Crystals of three elements: mean nearest-neighbour distance and minimum direct gap

The table below holds 8 crystals of three elements. Its columns give the mean nearest-neighbour distance and minimum direct gap. The values come from calculations with LDA in GPAW.

| crystal | structure | mean nearest-neighbour distance (Å) | minimum direct gap (eV) |
|---|---|---|---|
| CsICl2 | R-3m | 2.7671 | 2.323 |
| LuTlSe2 | R-3m | 2.8723 | 1.514 |
| Ca3AsCl3 | Pm-3m | 2.7999 | 1.466 |
| Mg5CdTe6 | C2 | 2.8592 | 1.153 |
| IrSbTe | P2_13 | 2.6252 | 1.060 |
| Cd2SeS | P-4m2 | 2.5226 | 0.619 |
| Mg3BN3 | P4/mmm | 1.7376 | 0.494 |
| ZrAlAu | half-Heusler | 2.6871 | 0.460 |

Of all crystals in the table, CsICl2 has the largest minimum direct gap, at 2.323 eV. The smallest minimum direct gap belongs to ZrAlAu, at 0.460 eV. The mean nearest-neighbour distance and the minimum direct gap tend to go together. A larger mean nearest-neighbour distance mostly comes with a larger minimum direct gap. One exception is Mg5CdTe6 against CsICl2. Mg5CdTe6 has the larger mean nearest-neighbour distance (2.8592 Å against 2.7671 Å). Yet its minimum direct gap is smaller: 1.153 eV against 2.323 eV. CsICl2 and Ca3AsCl3 have nearly the same mean nearest-neighbour distance: 2.7671 Å and 2.7999 Å. Their minimum direct gap differs clearly: 2.323 eV against 1.466 eV.